For 10 crystals of two elements I ran PBEsol calculations in GPAW 26.7.0 to get the c-axis Drude plasma energy, minimum optical phonon frequency and c-axis product of resistivity and mean free path. The values are in the table. Mean atomic masses follow from the formulas alone.

| crystal | structure | c-axis Drude plasma energy (eV) | mean atomic mass (u) | min. optical phonon at Γ (cm⁻¹) | c-axis product of resistivity and mean free path (×10⁻¹⁶ Ω m²) |
|---|---|---|---|---|---|
| Hf2Ag | I4/mmm | 3.74 | 155.0 | 111.0 | 18.395 |
| ZrB2 | P6/mmm | 4.30 | 37.6 | 463.1 | 24.589 |
| Al2Ni | P-3m1 | 6.38 | 37.6 | 170.4 | 8.874 |
| Al2Co | P-3m1 | 6.39 | 37.6 | 174.2 | 7.655 |
| TaW2 | I4/mmm | 6.48 | 182.9 | 162.9 | 10.754 |
| Nb2V | I4/mmm | 6.77 | 78.9 | 174.1 | 5.580 |
| NbW2 | P-3m1 | 7.72 | 153.5 | 156.4 | 7.970 |
| TaMo2 | P-3m1 | 7.91 | 124.3 | 165.9 | 6.892 |
| W2Mo | P-3m1 | 8.07 | 154.5 | 158.6 | 7.110 |
| Na2Tl | P6/mmm | 8.09 | 83.5 | -43.3 | 7.496 |

The minimum optical phonon frequency and the mean atomic mass tend to move in opposite directions in this table, although a few rows break the pattern. One exception is TaW2: its minimum optical phonon frequency is higher than that of Na2Tl (162.9 cm⁻¹ against -43.3 cm⁻¹), yet its mean atomic mass is higher (182.9 u against 83.5 u).

Similar minimum optical phonon frequency, different mean atomic mass: TaW2 has 162.9 cm⁻¹ and 182.9 u, TaMo2 has 165.9 cm⁻¹ and 124.3 u. Of all rows, ZrB2 shows the highest minimum optical phonon frequency, at 463.1 cm⁻¹. The lowest minimum optical phonon frequency belongs to Na2Tl, at -43.3 cm⁻¹. I have written imaginary phonon frequencies as negative values in the table. A structure with any of them is not stable in this form.